Density of states near the Fermi level and layer spacing for a set of sheets that contain aluminium

This file holds density of states near the Fermi level and layer spacing for 7 sheets that contain aluminium. The values come from PBE+D3(BJ) calculations run in GPAW.

```
crystal                      form  DOS within 0.2 eV of the Fermi level (states/eV per atom)  layer spacing (Å)
Al2GePbI2                2 layers                                                      0.340             12.023
Al2GeI2       parallel, I over Ge                                                      0.213              9.978
AlCuAsI                  2 layers                                                      0.357              6.974
ZnAl2S4    turned 180°, S over Al                                                      0.111             11.787
VAlTe4                   2 layers                                                      0.584              6.599
VAlTe2Se2                2 layers                                                      0.480              6.342
Al2CuS4     turned 180°, S over S                                                      0.300             12.492
```

As a rule of thumb, a higher density of states near the Fermi level comes with a smaller layer spacing in this table. Some crystals do not follow it. One exception is Al2GePbI2. It has a higher density of states near the Fermi level than Al2GeI2 (0.340 states/eV per atom against 0.213 states/eV per atom), but its layer spacing is larger (12.023 Å against 9.978 Å).